The table lists effective electron mass, lattice parameter b and lattice parameter c for 7 crystals of space group Pc that contain nitrogen, calculated with r2SCAN in VASP 6.6.1.

| crystal | electron mass (mₑ) | b (Å) | c (Å) |
|---|---|---|---|
| AlIn3N4 | 0.11 | 6.890 | 5.9149 |
| GaIn3N4 | 0.05 | 6.936 | 5.9733 |
| ScIn3N4 | 0.18 | 7.081 | 6.1397 |
| Mg2SiGeN4 | 0.31 | 5.384 | 8.2547 |
| Zn2SiSnN4 | 0.22 | 5.550 | 8.3333 |
| Zn2GeSnN4 | 0.14 | 5.659 | 8.4659 |
| ZnCd2WN4 | 0.75 | 5.884 | 8.8779 |

The largest effective electron mass in the table belongs to ZnCd2WN4 (0.75 mₑ), the smallest effective electron mass to GaIn3N4 (0.05 mₑ). The table shows a tendency for the effective electron mass to be larger in crystals whose lattice parameter c is larger. Against the trend, Zn2GeSnN4, although its lattice parameter c (8.4659 Å) is larger than that of Mg2SiGeN4 (8.2547 Å), has an effective electron mass of 0.14 mₑ, which is smaller than the 0.31 mₑ of Mg2SiGeN4. Averaged over the 3 crystals that contain indium, the effective electron mass is 0.11 mₑ. Over the others it is 0.35 mₑ.